Computed mean nearest-neighbour distance and surface energy of films that contain nickel

Here we have 12 films that contain nickel, and the table gives their mean nearest-neighbour distance and surface energy as we calculate them with MACE-MPA-0 in MACE.

| crystal | crystal structure | film | mean nearest-neighbour distance (Å) | surface energy (J/m²) |
|---|---|---|---|---|
| VCo2NiSi2(100) | Pmn2_1 | 7.3 Å | 2.2911 | 2.40 |
| FeNiB2(010) | Pmn2_1 | 10.2 Å | 1.9279 | 2.28 |
| VNiSi(110) | half-Heusler | 7.8 Å | 2.3290 | 1.95 |
| Ni2Pd(100) | Immm | 3.9 Å | 2.4449 | 1.93 |
| Ni2SiGe(010) | Pmc2_1 | 17.2 Å | 2.3079 | 1.86 |
| AlNi(110) | CsCl type | 10.2 Å | 2.4688 | 1.57 |
| LiNiO2(001) | I4_1/amd | 4.2 Å | 2.0067 | 1.23 |
| Al2NiAg(11-20) | R3m | 7.1 Å | 2.5218 | 1.08 |
| Ni2AuSn(001) | Cmcm | 6.4 Å | 2.6145 | 1.03 |
| MgNi2Sn(110) | Heusler | 6.6 Å | 2.5970 | 1.02 |
| InNi2Sb(100) | Pmn2_1 | 5.7 Å | 2.5655 | 0.95 |
| NiS(10-10) | NiAs type | 8.8 Å | 2.3464 | 0.54 |

The mean nearest-neighbour distance runs from 1.9279 Å for FeNiB2(010) up to 2.6145 Å for Ni2AuSn(001). When the surface energy goes up, the mean nearest-neighbour distance mostly goes down. Take VNiSi(110) and LiNiO2(001). The surface energy of VNiSi(110) is higher, 1.95 J/m² against 1.23 J/m², but its mean nearest-neighbour distance, 2.3290 Å, is larger than that of LiNiO2(001), 2.0067 Å.